### A table of minimum optical phonon frequency and band gap for crystals of four elements

The minimum optical phonon frequency and band gap in this table came from r2SCAN calculations run in the unnamed plane-wave code, one for each of the 14 crystals of four elements.

```
crystal      structure  min. optical phonon at Γ (cm⁻¹)  band gap (eV)
MgSc2GeO6       P2_1/c                           115.80            5.0
MgZr4ZnO10        Amm2                            61.76            4.8
AlGa2InO6        P-3m1                           101.49            2.9
AlGaTeO6       P-42_1m                           136.53            2.5
Na2GaCoO4         C2/m                           187.85            2.0
Zn3AlInO6          R3m                            54.95            1.9
Cd2Si2AsP3          C2                            63.68            1.5
Ti2AlCuO6           R3                            84.90            1.1
CdPb2SeS2        P-3m1                            46.85            0.9
Rb4CdAsP           R3m                            34.00            0.9
Si3Ge6SnPb2       P31m                            45.51            0.0
Ga4B2Sb3As3       P3m1                            36.02            0.0
Nb4Ru2CN         P-3m1                            43.00            0.0
AlGa2In2Sb5        R3m                            28.64            0.0
```

As a tendency rather than a strict rule, the crystals with the higher minimum optical phonon frequencies also had the larger band gaps. Na2GaCoO4 and MgZr4ZnO10 were among the cases that broke the trend. With 187.85 cm⁻¹, Na2GaCoO4 had a minimum optical phonon frequency that was higher than the 61.76 cm⁻¹ of MgZr4ZnO10, and still its band gap of 2.0 eV was smaller than the 4.8 eV of MgZr4ZnO10. Of all the crystals, Na2GaCoO4 had the highest minimum optical phonon frequency, 187.85 cm⁻¹, and AlGa2In2Sb5 had the lowest minimum optical phonon frequency, 28.64 cm⁻¹. Among the 7 crystals that contain oxygen, the average minimum optical phonon frequency was 106.18 cm⁻¹, against 42.53 cm⁻¹ among all the others.